For 8 crystals that contain molybdenum, the table gives density, mean nearest-neighbour distance and formation energy. Everything in it was computed with mBEEF in VASP. The mean atomic mass doesn't come out of the calculations at all. It is fixed by the formula.

| crystal | structure | density (g/cm³) | mean nearest-neighbour distance (Å) | mean atomic mass (u) | formation energy (eV/atom) |
|---|---|---|---|---|---|
| Al5Mo | P6_322 | 4.257 | 2.7302 | 38 | -0.2760 |
| Mo2P3 | P-6m2 | 6.184 | 2.3063 | 57 | -0.4930 |
| Zr2TiMoN2 | Amm2 | 7.053 | 2.1045 | 59 | -1.0869 |
| Mo3B2 | P4/mbm | 9.173 | 2.1752 | 62 | -0.3234 |
| Mo3C2 | P4/mbm | 9.584 | 2.2361 | 62 | 0.3274 |
| VNi4Mo | Pmmm | 9.212 | 2.4938 | 64 | -0.1516 |
| VNi4Mo | Pmmn | 9.235 | 2.4991 | 64 | -0.1607 |
| Ta3NbMo4 | P4/mmm | 13.070 | 2.7601 | 127 | -0.1856 |

Mo3C2 has the highest formation energy in the table (0.3274 eV/atom), and Zr2TiMoN2 has the lowest formation energy (-1.0869 eV/atom). Crystals with a higher density mostly have a higher formation energy as well, though not in every case. Zr2TiMoN2 doesn't fit that tendency. Its density is higher than that of Al5Mo (7.053 g/cm³ against 4.257 g/cm³), yet its formation energy is lower (-1.0869 eV/atom against -0.2760 eV/atom). A further case is Ta3NbMo4 versus VNi4Mo (Pmmm): with 13.070 g/cm³ against 9.212 g/cm³, Ta3NbMo4 has a higher density, but with -0.1856 eV/atom against -0.1516 eV/atom, its formation energy is lower.